### Crystals of two elements and their computed Fermi velocities

For 10 crystals of two elements, we calculated Fermi velocities with revPBE as implemented in FLEUR, and the results are collected below. The crystal structures had been relaxed beforehand, using PBE. Unlike the other columns, the mean atomic mass needs no calculation, since the formula fixes it.

```
crystal	mean Fermi velocity (×10⁵ m/s)	mean atomic mass (u)
Ga2Ag (R-3m)	11.157	82
LiAg2 (CdI2 type)	10.979	74
In2Ag (R3m)	9.655	113
BaSi2 (CdI2 type)	5.603	64
RhRe (P4/mmm)	5.049	145
ScCu (CsCl type)	4.847	54
NiCu2 (I4/mmm)	4.470	62
ZrSi (Cmmm)	4.312	60
AuPd (P4/nmm)	3.913	152
Ni2Pd (CdI2 type)	2.532	75
```

Looking at the Fermi velocity, Ga2Ag sits at the top with 11.157 ×10⁵ m/s, while Ni2Pd is at the bottom with 2.532 ×10⁵ m/s. Sorting the table by mean atomic mass does not bring the Fermi velocity into any clear order. A mean Fermi velocity of 10.597 ×10⁵ m/s holds for the 3 crystals that contain silver, while the rest average 4.389 ×10⁵ m/s.